The table holds calculated formation energy, bulk modulus and basal-plane Drude plasma energy. It covers 13 crystals that contain iridium. The method is PBE, and the program is VASP 6.6.1.

```json
[
  {"crystal": "Al2RhIr (P4/mmm)", "formation energy (eV/atom)": -1.0153, "bulk modulus (GPa)": 213.16, "basal-plane Drude plasma energy (eV)": 4.6},
  {"crystal": "CuIr (WC type)", "formation energy (eV/atom)": 0.1259, "bulk modulus (GPa)": 234.83, "basal-plane Drude plasma energy (eV)": 6.6},
  {"crystal": "Al4CuIr (I422)", "formation energy (eV/atom)": -0.4278, "bulk modulus (GPa)": 128.26, "basal-plane Drude plasma energy (eV)": 6.1},
  {"crystal": "Al3Rh2Ir (P-3m1)", "formation energy (eV/atom)": -1.0386, "bulk modulus (GPa)": 207.72, "basal-plane Drude plasma energy (eV)": 4.7},
  {"crystal": "AlCo2Ir (P4/mmm)", "formation energy (eV/atom)": -0.2130, "bulk modulus (GPa)": 199.76, "basal-plane Drude plasma energy (eV)": 5.2},
  {"crystal": "Al3RhIr2 (P-3m1)", "formation energy (eV/atom)": -0.9905, "bulk modulus (GPa)": 218.49, "basal-plane Drude plasma energy (eV)": 4.6},
  {"crystal": "AgIr (P4/nmm)", "formation energy (eV/atom)": 0.1887, "bulk modulus (GPa)": 164.88, "basal-plane Drude plasma energy (eV)": 5.2},
  {"crystal": "CuIr (P4/nmm)", "formation energy (eV/atom)": 0.0638, "bulk modulus (GPa)": 212.02, "basal-plane Drude plasma energy (eV)": 4.7},
  {"crystal": "Al3RhIr2 (P4/mmm)", "formation energy (eV/atom)": -0.9914, "bulk modulus (GPa)": 218.67, "basal-plane Drude plasma energy (eV)": 4.3},
  {"crystal": "NiIr (P4/mmm)", "formation energy (eV/atom)": 0.0395, "bulk modulus (GPa)": 273.54, "basal-plane Drude plasma energy (eV)": 7.4},
  {"crystal": "AlAgPtIr (P4mm)", "formation energy (eV/atom)": -0.2221, "bulk modulus (GPa)": 162.34, "basal-plane Drude plasma energy (eV)": 6.1},
  {"crystal": "PdIr (P4/mmm)", "formation energy (eV/atom)": 0.1853, "bulk modulus (GPa)": 254.66, "basal-plane Drude plasma energy (eV)": 7.5},
  {"crystal": "Al2CuIr (P4/mmm)", "formation energy (eV/atom)": -0.5748, "bulk modulus (GPa)": 165.10, "basal-plane Drude plasma energy (eV)": 5.0}
]
```

The basal-plane Drude plasma energy ranges from 4.3 eV for Al3RhIr2 (P4/mmm) to 7.5 eV for PdIr. The formation energies mostly follow the basal-plane Drude plasma energies. A crystal with a higher basal-plane Drude plasma energy usually has a higher formation energy. Al4CuIr and CuIr (P4/nmm) are one exception to this. The basal-plane Drude plasma energy of Al4CuIr is higher (6.1 eV against 4.7 eV). Its formation energy is lower (-0.4278 eV/atom against 0.0638 eV/atom).